### Table of Poisson's ratio and band gap for crystals that contain sulfur

For 7 crystals that contain sulfur, the Poisson's ratio and band gap were calculated with r2SCAN using the unnamed code and are given below.

| crystal | structure | Poisson's ratio | band gap (eV) |
|---|---|---|---|
| Lu4SeS3 | Pm-3m | 0.32 | 0.00 |
| ZnCuAgSnS4 | I-4 | 0.35 | 0.34 |
| Cu2ZnSnS4 | I-42m | 0.32 | 0.33 |
| ZnAg2SnS4 | I-42m | 0.37 | 0.67 |
| Mg3CdS4 | P-43m | 0.35 | 3.29 |
| MgS | zinc blende | 0.34 | 4.14 |
| Lu2SeS | P4/mmm | 0.32 | 0.00 |

As a tendency, the band gap is larger for the crystals with a higher Poisson's ratio. ZnAg2SnS4 does not follow this tendency: its Poisson's ratio is higher than that of MgS (0.37 compared with 0.34), yet its band gap is smaller (0.67 eV compared with 4.14 eV).